Crystals that contain oxygen: calculated minimum direct gap, effective electron mass and effective hole mass

Calculated values of the minimum direct gap, effective electron mass and effective hole mass are presented for 11 crystals that contain oxygen. The calculations were carried out with VASP 6.6.1 at the mBJ level. The calculations employ structures relaxed in advance with LDA. Unlike the other columns, the mean atomic mass is determined by the formula and not by calculation.

| crystal | structure | mean atomic mass (u) | minimum direct gap (eV) | electron mass (mₑ) | hole mass (mₑ) |
|---|---|---|---|---|---|
| Sr3P2O8 | R-3m | 34.8 | 7.63 | 2.1 | 2.411 |
| LuScO3 | P3m1 | 53.6 | 5.67 | 1.2 | 0.985 |
| SrCaHf2O6 | I-42m | 58.1 | 5.85 | 0.9 | 1.181 |
| Li2HfMoO6 | R-3 | 38.4 | 3.21 | 0.9 | 2.352 |
| Zr2SiGeO8 | C2/m | 34.3 | 2.80 | 0.6 | 2.080 |
| ZrTiGe2O6 | I4mm | 38.0 | 3.25 | 0.4 | 0.706 |
| ZrSnPb2O6 | P4mm | 72.0 | 3.69 | 0.4 | 0.762 |
| ZrSnPb2O6 | R3m | 72.0 | 4.04 | 0.4 | 0.934 |
| SiGeSn2O8 | C2/m | 38.8 | 3.36 | 0.3 | 1.732 |
| SrCaPb2O6 | I-42m | 63.8 | 0.84 | 0.3 | 0.728 |
| SiGePb2O8 | C2/m | 53.6 | 1.16 | 0.2 | 3.418 |

On the whole, the data show a positive tendency, with a larger minimum direct gap mostly found alongside a larger effective electron mass. One exception is Li2HfMoO6 relative to ZrSnPb2O6 (R3m). The effective electron mass is 0.9 mₑ for Li2HfMoO6 and 0.4 mₑ for ZrSnPb2O6 (R3m), but the minimum direct gap of Li2HfMoO6, 3.21 eV, is smaller than the 4.04 eV of ZrSnPb2O6 (R3m). The mean minimum direct gap is 2.43 eV for the 4 crystals that contain lead and 4.54 eV for all others.

It should be borne in mind that such calculations cannot show whether every crystal considered here can be made, and some are purely hypothetical.